Computed change in volume per atom and maximum gap near the Fermi level of selected point defects in crystals that contain nitrogen

We calculated the change in volume per atom and maximum gap near the Fermi level of 12 point defects in crystals that contain nitrogen with r2SCAN, using the unnamed plane-wave code. The results are collected in the table.

| crystal | crystal structure | defect | change in volume (%) | max. gap near the Fermi level (eV) |
|---|---|---|---|---|
| AlN | wurtzite | Ge-doped, +2.4% biaxial strain in the (0001) plane, cell of 72 atoms | 0.380 | 3.21 |
| ZnGeN2 | Pna2_1 | Sn-doped, cell of 32 atoms | 2.244 | 1.99 |
| YScGaN3 | P3m1 | 16.7% Ge | −0.458 | 1.01 |
| Mg3BN3 | P4/mmm | Ge-doped, cell of 56 atoms | 1.297 | 0.98 |
| GaAlN2 | R-3m | 6.25% Ge | 0.674 | 2.31 |
| ScN | rock salt | Ca-doped, cell of 54 atoms | 0.943 | 0.42 |
| Zn2PN3 | Cmc2_1 | 25% Hg | 6.611 | 1.76 |
| Hf3Ti3N4O6 | Amm2 | P-doped, cell of 48 atoms | 1.462 | 0.71 |
| Y6ScGaN8 | C2/m | 6.25% O | 0.604 | 0.85 |
| GaN | rock salt | 12.5% Co | −2.064 | 0.48 |
| TaNO | C2/m | Re-doped, cell of 36 atoms | −0.241 | 1.90 |
| InN | wurtzite | Hf-doped, cell of 36 atoms | 0.292 | 0.28 |

The largest maximum gap near the Fermi level in the table belongs to Ge-doped AlN, at 3.21 eV. The smallest belongs to Hf-doped InN, at 0.28 eV. Knowing the maximum gap near the Fermi level of a crystal in this table tells little about its change in volume per atom.